The table lists the defect formation energy, outward shift of the neighbours and maximum shift of a host atom of 11 point defects in crystals that contain germanium, calculated with PET-MAD-S 1.6 in UPET.

```
crystal   crystal structure                                                                       defect  defect formation energy (eV)  mean outward shift of neighbours (Å)  max. shift of a host atom (Å)
Si7Ge                    R3                                   Si vacancy (site 3 of 3), cell of 31 atoms                         1.994                                 -0.39                          1.058
Ge4Se7S                  C2                                  Ge vacancy (next to 4 Se), cell of 35 atoms                         2.650                                 -0.61                          0.992
SnGeSiC                 R3m         Si vacancy, −2% biaxial strain in the (0001) plane, cell of 27 atoms                         2.488                                  0.09                          0.465
Si6GeC5                Pmm2                             Ge-on-C antisite (site 1 of 3), cell of 48 atoms                         3.870                                  0.28                          0.356
Pd6Si2Ge                 P3                                   Si vacancy (site 1 of 2), cell of 26 atoms                         2.201                                  0.06                          0.267
Zr5TaGe4               P4/m                                   Zr vacancy (6-fold site), cell of 29 atoms                         3.472                                 -0.08                          0.181
W3Si5Ge                  Cm                                   Si vacancy (site 1 of 5), cell of 26 atoms                         1.821                                 -0.03                          0.161
Si2Ge9Sn               P3m1                            Sn-on-Ge antisite (site 5 of 9), cell of 36 atoms                         0.276                                  0.13                          0.135
Ge7Sn                  P3m1  Ge-on-Sn antisite, +3% biaxial strain in the (0001) plane, cell of 32 atoms                        -0.001                                 -0.11                          0.129
LaTiGe2                Cmcm                                                 Ti vacancy, cell of 31 atoms                         1.636                                 -0.02                          0.056
Si4GeC3               P-4m2                                          Si-on-Ge antisite, cell of 32 atoms                        -0.270                                 -0.04                          0.037
```

Within this table, maximum shift of a host atom does not follow outward shift of the neighbours in any evident way. The Ge-on-C antisite in Si6GeC5 has the largest outward shift of the neighbours in the table (0.28 Å), and the Ge vacancy in Ge4Se7S has the smallest outward shift of the neighbours (-0.61 Å).